The effective hole mass and band gap of crystals that contain aluminium

The values in the table were not taken from experiment but calculated with rev-vdW-DF2 in CP2K: they gave the effective hole mass and band gap of 12 crystals that contain aluminium. The calculations started from structures that had been relaxed with PBE.

```
crystal       structure  hole mass (mₑ)  band gap (eV)
Y2AlBN4              Cm            1.89            1.8
Sc3AlGa2B2N8         C2            1.24            2.4
Y4Sc2AlInN8          P1            0.75            1.0
ScAl2InN4          R-3m            0.68            1.5
Al3GaIn2P2N4         P1            0.66            1.3
AlGa2BN4             Cm            0.63            2.6
YAl5N6             C2/m            0.50            1.8
Sc3Al4InN8         R-3m            0.49            1.4
YSc3Al4N8          R-3m            0.47            0.7
Al12SbAsP10        Amm2            0.40            1.0
Al3GaAs3N            Cm            0.22            0.6
Al2Ga2As3N           C2            0.11            0.3
```

The effective hole mass was largest for Y2AlBN4 and smallest for Al2Ga2As3N, with values of 1.89 mₑ and 0.11 mₑ. Crystals with a larger effective hole mass mostly had a larger band gap as well, though the tendency was not strict. For Y4Sc2AlInN8 compared with YAl5N6, the tendency was reversed. The effective hole mass was 0.75 mₑ against 0.50 mₑ, while the band gap was 1.0 eV against 1.8 eV, so Y4Sc2AlInN8 had the larger effective hole mass and still the smaller band gap. Likewise, Y2AlBN4 did not follow the pattern. Its effective hole mass was 1.89 mₑ, larger than the 0.63 mₑ of AlGa2BN4, while its band gap was 1.8 eV and thus smaller than the 2.6 eV found for AlGa2BN4. We split the table into the 3 crystals that contain boron and the others. The mean effective hole mass was 1.25 mₑ for the first group and 0.48 mₑ for the second.

The calculations said nothing about whether every one of these crystals can be synthesised. Some are known only as predictions.